The table lists the density of states near the Fermi level and mean nearest-neighbour distance of 8 crystals of space group Pmm2, calculated with PBE in VASP.

| crystal | DOS within 0.2 eV of the Fermi level (states/eV per atom) | mean nearest-neighbour distance (Å) |
|---|---|---|
| Ag3Pd3Sn2 | 0.404 | 2.850 |
| BaCaAu2Si2 | 0.581 | 2.761 |
| CdPbSeS | 0.049 | 2.742 |
| NiCuSnBi | 0.524 | 2.603 |
| ZrTi2VSi4 | 0.574 | 2.575 |
| TaNbMo2P4 | 0.425 | 2.495 |
| RbTiSeO | 0.449 | 2.309 |
| Ge5C3 | 0.113 | 2.072 |

The smallest mean nearest-neighbour distance belongs to Ge5C3 (2.072 Å), the largest mean nearest-neighbour distance to Ag3Pd3Sn2 (2.850 Å). The data give no clear link between the mean nearest-neighbour distance and the density of states near the Fermi level.